### Tabulated band gap and electron affinity of films that contain arsenic

Calculations with PBE, carried out in SIESTA, provide the band gap and electron affinity of the 11 films that contain arsenic listed below. The calculations were performed on structures that had been relaxed beforehand with PBEsol.

| crystal | crystal structure | film | band gap (eV) | electron affinity (eV) |
|---|---|---|---|---|
| AlGaAsN(11-20) | P3m1 | 3.6 Å | 2.3 | 3.050 |
| Hg2AsI(11-20) | R3m | 9.0 Å | 1.6 | 3.268 |
| In3As2P(11-20) | P3m1 | 4.3 Å | 1.7 | 3.381 |
| Al6SbAs5(10-10) | P31m | 18.3 Å | 1.4 | 3.647 |
| In2AsP(11-20) | P3m1 | 8.4 Å | 1.5 | 3.704 |
| AlGaInAs3(11-20) | P3m1 | 8.2 Å | 1.2 | 3.850 |
| Al3In2As5(11-20) | R3m | 8.3 Å | 1.2 | 3.902 |
| GaInAs2(010) | Cm | 10.4 Å | 0.9 | 3.922 |
| Mg2As2O7(110) | C2/m | 5.1 Å | 3.3 | 4.097 |
| Al6SbAs3P2(010) | Cm | 18.1 Å | 0.7 | 4.272 |
| AlGa4SbAs4(010) | Cm | 6.1 Å | 0.2 | 4.698 |

As a rule, though not without exceptions, the crystals with the larger electron affinity are those with the smaller band gap. This does not hold for Mg2As2O7(110) and Al6SbAs5(10-10). The electron affinity is 4.097 eV for Mg2As2O7(110) and 3.647 eV for Al6SbAs5(10-10), whereas the band gap is 3.3 eV for Mg2As2O7(110) and 1.4 eV for Al6SbAs5(10-10), so that the band gap of Mg2As2O7(110) is larger. Of the crystals in the table, AlGa4SbAs4(010) has the largest electron affinity, at 4.698 eV, and AlGaAsN(11-20) has the smallest, at 3.050 eV. The 3 crystals that contain antimony have a mean electron affinity of 4.206 eV, compared with 3.647 eV for the remaining crystals.